**Crystals that contain fluorine: minimum direct gap and mean nearest-neighbour distance**

The minimum direct gap and mean nearest-neighbour distance of 15 crystals that contain fluorine were computed at the revPBE+D3(BJ) level with CP2K 2026.2. The table below collects the results. The column for mean atomic mass was derived from the chemical formula, not calculated.

| crystal | minimum direct gap (eV) | mean atomic mass (u) | mean nearest-neighbour distance (Å) |
|---|---|---|---|
| Zn3CdF8 (C2/m) | 3.18 | 38 | 2.07 |
| ZnF2 (Pbcn) | 3.71 | 34 | 2.02 |
| ZnF2 (rutile) | 3.58 | 34 | 2.04 |
| ZnF2 (fluorite) | 4.19 | 34 | 2.20 |
| KCdCO3F (P-6m2) | 1.92 | 33 | 1.78 |
| KSrCO3F (P-6m2) | 4.42 | 29 | 1.85 |
| Mg3CdF8 (C2/m) | 5.17 | 28 | 2.04 |
| CaF2 (fluorite) | 7.60 | 26 | 2.39 |
| Na2CaOF2 (P4/mmm) | 2.45 | 23 | 2.31 |
| KCaCO3F (P-6m2) | 4.71 | 23 | 1.78 |
| MgF2 (Imma) | 6.51 | 21 | 1.95 |
| MgF2 (Pa-3) | 6.78 | 21 | 2.05 |
| MgF2 (fluorite) | 6.94 | 21 | 2.17 |
| MgF2 (rutile) | 6.84 | 21 | 2.01 |
| LiHF2 (R-3m) | 8.52 | 11 | 1.37 |

At 8.52 eV, LiHF2 showed the largest minimum direct gap of the table. KCdCO3F showed the smallest minimum direct gap, at 1.92 eV. A larger minimum direct gap generally went together with a lower mean atomic mass.

ZnF2 (fluorite) was an exception when compared with Na2CaOF2. Its minimum direct gap was larger, 4.19 eV against 2.45 eV, and yet its mean atomic mass was higher, 34 u against 23 u. Of the entries, 4 contain oxygen. Their mean minimum direct gap was 3.38 eV, compared with 5.73 eV for the others.